**Distance to the site's neighbours and change in volume per atom of point defects in crystals that contain oxygen from calculation**

Calculated distance to the site's neighbours and change in volume per atom of 11 point defects in crystals that contain oxygen are collected in the table. All values were obtained with MACE-MPA-0 in MACE.

\begin{tabular}{lrrrr}
\hline
crystal & crystal structure & defect & mean distance to neighbours (Å) & change in volume (\%) \\
\hline
MgZn2O3 & Cmc2\_1 & Al-doped, cell of 24 atoms & 1.81 & -0.4 \\
BaEuTi2O6 & P4/mmm & 16.7\% N & 1.94 & 1.2 \\
Mg2ZnCdO4 & Pm & Cu-doped, cell of 32 atoms & 2.01 & -0.2 \\
TaAlO4 & I4\_1md & Nb-doped, cell of 36 atoms & 2.02 & 0.1 \\
Zn5CdO6 & P3m1 & Li-doped, cell of 36 atoms & 2.04 & -0.6 \\
TiO2 & Pnnm & 3.12\% H, −1.5\% biaxial strain in the (100) plane & 2.10 & 0.3 \\
SnO2 & P4\_2/mnm & Li-doped, cell of 24 atoms & 2.12 & 0.4 \\
KLaTi2O6 & Amm2 & 8.33\% F & 2.16 & 0.9 \\
K5NaSb2O8 & P2 & 12.5\% N & 2.17 & 1.5 \\
MgSiO3 & Cmcm & 25\% Bi & 2.38 & 26.7 \\
Ba2YCu3O8 & P4/mmm & 12.5\% S & 2.45 & 6.0 \\
\hline
\end{tabular}

Crystals with a larger change in volume per atom tend to have a larger distance to the site's neighbours as well. BaEuTi2O6 with 16.7% N departs from this trend. Its change in volume per atom is larger than that of Li-doped Zn5CdO6 (1.2 % against -0.6 %), yet its distance to the site's neighbours is smaller (1.94 Å against 2.04 Å).